# Band gaps of crystals that contain tin

This table holds band gaps for 7 crystals that contain tin. The calculations used PBE0 as implemented in the unnamed code. Mean atomic masses come from the formulas, not from the calculations.

\begin{tabular}{lrrr}
\hline
crystal & structure & band gap (eV) & mean atomic mass (u) \\
\hline
Cs2SnI6 & Fm-3m & 1.6 & 127 \\
CsSnI3 & P4/mbm & 1.5 & 126 \\
CsSnI3 & cubic perovskite & 1.2 & 126 \\
SnPSe3 & P2\_1/c & 2.4 & 77 \\
ZnSnP2 & P-4m2 & 2.0 & 62 \\
SnS2 & CdI2 type & 3.1 & 61 \\
BaSnO3 & cubic perovskite & 3.4 & 61 \\
\hline
\end{tabular}

BaSnO3 has the largest band gap, at 3.4 eV. CsSnI3 (cubic perovskite) has the smallest band gap, at 1.2 eV. In most cases, the crystal with the higher mean atomic mass has the smaller band gap. Cs2SnI6 is an exception. Its mean atomic mass is higher than that of CsSnI3 (cubic perovskite) (127 u against 126 u), but its band gap is larger (1.6 eV against 1.2 eV).